**Calculated mean nearest-neighbour distance and density of crystals of space group P4/mmm**

Calculated mean nearest-neighbour distance and density are given for 15 crystals of space group P4/mmm. The calculations used PBE and were run in VASP. The column of mean atomic mass is included for reference and is determined by composition alone.

```
crystal	mean atomic mass (u)	mean nearest-neighbour distance (Å)	density (g/cm³)
Rb4SeS	75	3.43	2.962
SrHfZn2	99	2.98	7.311
RbKCd2Cl6	56	2.85	3.191
InAgSe2	95	2.81	6.863
Zn4Sb2S	77	2.71	5.441
HfRu2Ge	113	2.70	12.133
Mn3Zn2Al	54	2.63	6.635
Zn4As2S	63	2.58	5.290
Mn3Ga4Ni9	61	2.52	8.368
Zn4P2S	51	2.49	4.667
LuScN2	62	2.32	8.220
NbP4	43	2.30	4.297
Cs2NaScF6	45	2.29	4.019
Ba2LaTi3O8	49	2.15	5.970
NbGaSn2O6	50	2.12	6.450
```

The mean nearest-neighbour distance and the mean atomic mass broadly rise together: a larger mean nearest-neighbour distance usually comes with a higher mean atomic mass. The tendency does not hold for Rb4SeS compared with HfRu2Ge. With a larger mean nearest-neighbour distance (3.43 Å, against 2.70 Å for HfRu2Ge), Rb4SeS has a lower mean atomic mass, 75 u against 113 u. One more exception is given by RbKCd2Cl6 and Zn4As2S. Although the mean nearest-neighbour distance of RbKCd2Cl6 is larger (2.85 Å compared with 2.58 Å), the mean atomic mass of RbKCd2Cl6 is lower (56 u compared with 63 u). Along Zn4P2S 2.49 Å, Zn4As2S 2.58 Å, Zn4Sb2S 2.71 Å, the mean nearest-neighbour distance grows from one member to the next. At the upper end of the mean nearest-neighbour distance range is Rb4SeS with 3.43 Å. At the lower end is NbGaSn2O6 with 2.12 Å. With almost equal mean nearest-neighbour distances, 2.85 Å for RbKCd2Cl6 and 2.81 Å for InAgSe2, the two crystals differ clearly in mean atomic mass, at 56 u and 95 u.